**Mean nearest-neighbour distance and Poisson's ratio across a set of crystals that contain lithium**

The 12 crystals that contain lithium in the following table are characterised by their mean nearest-neighbour distance and Poisson's ratio, each value being the result of a calculation with MACE-MPA-0 in MACE.

```
crystal     structure  mean nearest-neighbour distance (Å)  Poisson's ratio
Li8SiSnO8        Amm2                               1.8787             0.26
NaLi2CuO2        I4mm                               1.9542             0.29
Li8ZrSnO8        Amm2                               1.9806             0.28
RbLiTaNbO6        R3m                               2.0141             0.35
RbLi6BiO6        R-3m                               2.0912             0.25
Li3NbS4         P-43m                               2.3929             0.25
LiCrAsBr         P3m1                               2.6158             0.30
Li2AlInTe4        I-4                               2.6953             0.29
LiInTe2          P3m1                               2.7525             0.30
Li2Mg3Au        P-3m1                               2.7960             0.25
LiAg2Sn      P4_2/mmc                               2.8184             0.38
Li2LaSn       Heusler                               3.0322             0.22
```

As far as this set of crystals is concerned, the mean nearest-neighbour distance gives no clear indication of the Poisson's ratio. Of the crystals listed, LiAg2Sn has the highest Poisson's ratio, 0.38, and Li2LaSn the lowest, at 0.22. A similar mean nearest-neighbour distance does not imply a similar Poisson's ratio, as Li8ZrSnO8 and RbLiTaNbO6 show: their mean nearest-neighbour distances of 1.9806 Å and 2.0141 Å nearly coincide, while their Poisson's ratios are 0.28 and 0.35.